The bulk modulus and longitudinal speed of sound of crystals of three elements

The bulk modulus and longitudinal speed of sound of 19 crystals of three elements are shown below. They were computed with the unnamed plane-wave code at the r2SCAN level.

| crystal | structure | bulk modulus (GPa) | longitudinal speed of sound (km/s) |
|---|---|---|---|
| Ac2ZnGe | Heusler | 50 | 3.09 |
| RbClO3 | R3m | 20 | 3.31 |
| SnPb2S3 | P-3m1 | 58 | 3.89 |
| Ge3Sn2C | Imm2 | 71 | 4.73 |
| CoIr2Sn3 | Cmmm | 163 | 4.83 |
| ScAgS2 | P3m1 | 74 | 4.86 |
| GaInS3 | R3c | 81 | 4.89 |
| CaMgGe | half-Heusler | 45 | 5.44 |
| Hf3InN4 | Pm-3m | 237 | 5.73 |
| AlInP2 | I-42d | 79 | 6.07 |
| TaNbC2 | P-6m2 | 292 | 6.47 |
| Si9GeSn2 | P31m | 81 | 6.73 |
| Zr3Ta5N8 | Amm2 | 316 | 6.86 |
| Ta3NbC4 | Cmmm | 330 | 7.02 |
| GaBP2 | P3m1 | 113 | 7.77 |
| Mg2NbO3 | P-3m1 | 204 | 8.42 |
| YAlN2 | P4/mmm | 189 | 8.76 |
| SiGeO4 | F-43m | 140 | 9.02 |
| Sc2AlN3 | P4/mmm | 222 | 10.42 |

Crystals with a higher bulk modulus mostly have a higher longitudinal speed of sound as well. Hf3InN4 and GaBP2 are an exception. Hf3InN4 has the higher bulk modulus (237 GPa against 113 GPa). Yet its longitudinal speed of sound is lower, at 5.73 km/s against 7.77 km/s. Of the crystals in the table, Sc2AlN3 has the highest longitudinal speed of sound, at 10.42 km/s. Ac2ZnGe has the lowest, at 3.09 km/s.